Crystals that contain rhodium: calculated maximum instantaneous d-shell moment and Sommerfeld coefficient

For 11 crystals that contain rhodium I calculated the maximum instantaneous d-shell moment and Sommerfeld coefficient with PBEsol+DMFT, running the calculations in w2dynamics. The results are in the table that follows. The crystal structures used here had already been relaxed with r2SCAN. DMFT describes the paramagnet at 600 K.

| crystal | max. instantaneous moment of a d shell (μB) | Sommerfeld coefficient γ (mJ/(K²·mol of atoms)) |
|---|---|---|
| In2Rh (antifluorite) | 1.11 | 1.244 |
| RhSn (P2_13) | 1.14 | 0.694 |
| AlGaRh2 (R-3m) | 1.16 | 0.741 |
| Rh3Sb (Cu3Au type) | 1.23 | 1.128 |
| GaRh5P (P4/mmm) | 1.25 | 1.895 |
| TaRh3 (Cu3Au type) | 1.26 | 1.320 |
| PtRh (P4/mmm) | 1.31 | 4.863 |
| AuRh3 (Cu3Au type) | 1.31 | 7.186 |
| NbRh3 (Cu3Au type) | 1.70 | 1.442 |
| RhIrMo6 (Pm-3) | 1.77 | 3.601 |
| VRh6Sb (P4/mmm) | 1.84 | 2.056 |

I find the largest Sommerfeld coefficient for AuRh3, 7.186 mJ/(K²·mol of atoms), and the smallest for RhSn, 0.694 mJ/(K²·mol of atoms). Crystals with a larger Sommerfeld coefficient mostly have a larger maximum instantaneous d-shell moment as well. The tendency does not hold for AuRh3 and VRh6Sb. The Sommerfeld coefficient of AuRh3 is 7.186 mJ/(K²·mol of atoms) and that of VRh6Sb is 2.056 mJ/(K²·mol of atoms), but the maximum instantaneous d-shell moment of AuRh3, 1.31 μB, is smaller than the 1.84 μB of VRh6Sb.